## Minimum direct gap and formation energy of crystals of space group Pmm2

For 8 crystals of space group Pmm2, the minimum direct gap and formation energy were calculated with rVV10 using VASP, and the results are collected in the table below.

```
crystal    minimum direct gap (eV)  formation energy (eV/atom)
SrPbPBr                      1.002                      −0.857
Ga2B2PN3                     1.542                      −0.044
TaPb2BiO6                    1.522                      −1.884
AlGaS2Br2                    1.413                      −1.010
Sr2TaBiO6                    2.231                      −2.629
Ba2TaBiO6                    2.274                      −2.637
GaB3As2N2                    1.060                       0.152
AlB3As2N2                    1.017                      −0.025
```

In terms of formation energy, GaB3As2N2 (0.152 eV/atom) and Ba2TaBiO6 (−2.637 eV/atom) mark the two ends of the range. There is a general tendency for the formation energy to be lower where the minimum direct gap is larger, although the pattern is not strict. Ga2B2PN3 and AlGaS2Br2 illustrate an exception: the minimum direct gap of Ga2B2PN3 (1.542 eV) is larger than that of AlGaS2Br2 (1.413 eV), but the formation energy of Ga2B2PN3 (−0.044 eV/atom) is higher than that of AlGaS2Br2 (−1.010 eV/atom). Likewise, GaB3As2N2 has a larger minimum direct gap than SrPbPBr (1.060 eV and 1.002 eV respectively), whereas its formation energy, at 0.152 eV/atom, is higher than that of SrPbPBr, at −0.857 eV/atom. The 3 crystals that contain tantalum have a mean formation energy of −2.383 eV/atom, against −0.357 eV/atom for the rest.